## Computed effective hole mass and band gap for a set of crystals that contain oxygen

The table lists the effective hole mass and band gap of 15 crystals that contain oxygen, calculated with WC in SIESTA. Relaxation of the structures was done first, with r2SCAN.

```
crystal	hole mass (mₑ)	band gap (eV)
PbZrO3 (Amm2)	0.59	2.57
ScNbPb2O6 (Amm2)	0.60	2.73
La2Sn2O7 (Fd-3m)	1.06	2.77
BaSrHf2O6 (Fm-3m)	1.19	3.55
Ba3Ta2ZnO9 (P-3m1)	1.23	3.35
Ca3HfSnO7 (I4mm)	1.26	2.95
CaHf2PbO6 (I-42m)	1.34	3.33
Li8GeSnO8 (Amm2)	1.56	3.28
La3Y3Nb2O14 (C2)	1.71	2.85
HfSiSn2O8 (Cmmm)	1.85	2.03
LuScAlInO6 (R3)	1.93	3.48
BaSr2Si6N2O12 (P-3)	2.07	4.80
SrWO4 (I4_1/a)	2.46	4.30
Na2GeO3 (Cmc2_1)	3.27	3.13
Nb2O5 (Pbam)	4.00	2.46
```

The largest band gap in the table belongs to BaSr2Si6N2O12 (4.80 eV), the smallest to HfSiSn2O8 (2.03 eV). In this table, band gap and effective hole mass show no clear relation.